Table of minimum optical phonon frequency and density for crystals that contain germanium

For this table I ran the unnamed code with PBE on 14 crystals that contain germanium and took their minimum optical phonon frequency and density from the output.

\begin{tabular}{lrr}
\hline
crystal & min. optical phonon at Γ (cm⁻¹) & density (g/cm³) \\
\hline
MoSiGe (I4mm) & 192.21 & 7.5 \\
MnRh2Ge (Heusler) & 159.42 & 9.9 \\
TiGe (P6\_3/mmc) & 102.70 & 4.6 \\
Ni4Si3Ge (R3) & 99.78 & 6.8 \\
K2GeAs2 (Ibam) & 60.74 & 3.1 \\
SiGe2Sn (R3m) & 56.78 & 4.7 \\
Si2GeSn (P3m1) & 56.22 & 4.1 \\
Ca2MgGe2Pb (P-4m2) & 55.31 & 4.4 \\
LaPd2Ge2 (I4/mmm) & 45.05 & 8.3 \\
SiGe2Pb (R3m) & 43.77 & 5.8 \\
Au2GeP2 (Cmcm) & -37.81 & 8.7 \\
GeSb2Te3Se (Imm2) & -101.53 & 5.7 \\
BaGeO3 (R32) & -196.18 & 5.9 \\
HfTiGe2O6 (P4/mmm) & -245.58 & 6.0 \\
\hline
\end{tabular}

I get the highest minimum optical phonon frequency for MoSiGe (192.21 cm⁻¹) and the lowest minimum optical phonon frequency for HfTiGe2O6 (−245.58 cm⁻¹). I looked for a trend between minimum optical phonon frequency and density, but the values look scattered.

I should explain the minus signs in the phonon table. Each one marks an imaginary frequency, which means the structure would not stay in this form.